Point defects in crystals that contain selenium: calculated maximum gap near the Fermi level, distance to the site's neighbours and change in volume per atom

Calculations with LDA in VASP have given us the maximum gap near the Fermi level, distance to the site's neighbours and change in volume per atom of 8 point defects in crystals that contain selenium, which are set out in the table below.

| crystal | crystal structure | defect | max. gap near the Fermi level (eV) | mean distance to neighbours (Å) | change in volume (%) |
|---|---|---|---|---|---|
| WSe2 | P6_3/mmc | Bi-doped, −0.5% biaxial strain in the (0001) plane, cell of 24 atoms | 0.7 | 2.8502 | 2.01 |
| ZnCdSeS | R3m | Cl-doped, cell of 28 atoms | 1.0 | 2.6155 | 1.56 |
| Cd8Se3S5 | Pm | Bi-doped, cell of 32 atoms | 0.8 | 2.7867 | 1.28 |
| Zn2CdSe3 | P3m1 | Cl-doped, cell of 24 atoms | 0.7 | 2.6162 | 0.87 |
| Zn2SeS | P3m1 | 12.5% P | 1.5 | 2.2767 | -0.01 |
| Cd3Te2Se | P31m | 8.33% As | 0.3 | 2.5539 | -1.38 |
| Cd6TeSe5 | R3 | Cu-doped, cell of 24 atoms | 0.3 | 2.4143 | -2.84 |
| Cd4PbSe5 | Imm2 | 25% Al | 0.3 | 2.4176 | -6.83 |

- Of all the entries, Bi-doped WSe2 shows the largest change in volume per atom, namely 2.01 %, and Cd4PbSe5 with 25% Al the smallest, namely -6.83 %.
- As the distance to the site's neighbours becomes larger, the change in volume per atom generally becomes larger as well, though a few crystals may depart from this pattern.
- The comparison between Cd4PbSe5 with 25% Al and Zn2SeS with 12.5% P runs the other way. Although the distance to the site's neighbours of Cd4PbSe5 with 25% Al is larger, at 2.4176 Å against 2.2767 Å, its change in volume per atom is smaller, at -6.83 % against -0.01 %.
- Although the distance to the site's neighbours of Cu-doped Cd6TeSe5 (2.4143 Å) is very close to that of Cd4PbSe5 with 25% Al (2.4176 Å), the two differ clearly in change in volume per atom, with -2.84 % against -6.83 %.